# Calculated values of surface energy and mean nearest-neighbour distance across films with (001) faces

For 11 films with (001) faces, we calculated the surface energy and mean nearest-neighbour distance with PET-OMat-S, using UPET 0.3.1, and the results are collected in the table below.

| crystal | crystal structure | film | surface energy (J/m²) | mean nearest-neighbour distance (Å) |
|---|---|---|---|---|
| Ru(001) | fcc | 21.0 Å | 2.95 | 2.6354 |
| TiNiSi(001) | Pnma | 7.0 Å | 2.39 | 2.3832 |
| MnRuP2(001) | P2_1/m | 18.0 Å | 1.90 | 2.2999 |
| NiSi(001) | Pnma | 8.3 Å | 1.81 | 2.2787 |
| Ti2MoSi6(001) | C222 | 6.5 Å | 1.73 | 2.5567 |
| HfSi2(001) | Cmcm | 7.3 Å | 1.52 | 2.5322 |
| SrS(001) | rock salt | 12.0 Å | 0.38 | 2.9929 |
| HfSnSe4(001) | I4_1/a | 6.9 Å | 0.31 | 2.6479 |
| AuSb2(001) | Pa-3 | 10.0 Å | 0.28 | 2.7301 |
| BaAg2SnSe4(001) | I222 | 12.9 Å | 0.19 | 2.6659 |
| CsI(001) | rock salt | 11.7 Å | 0.06 | 3.9008 |

The values of the surface energy span from 0.06 J/m², found for CsI(001), to 2.95 J/m², found for Ru(001). The surface energy and the mean nearest-neighbour distance largely run against each other, so a higher surface energy mostly comes with a smaller mean nearest-neighbour distance. The trend does not hold for Ru(001) and NiSi(001). Although the surface energy of Ru(001), 2.95 J/m², is higher than that of NiSi(001), 1.81 J/m², its mean nearest-neighbour distance is larger, at 2.6354 Å against 2.2787 Å.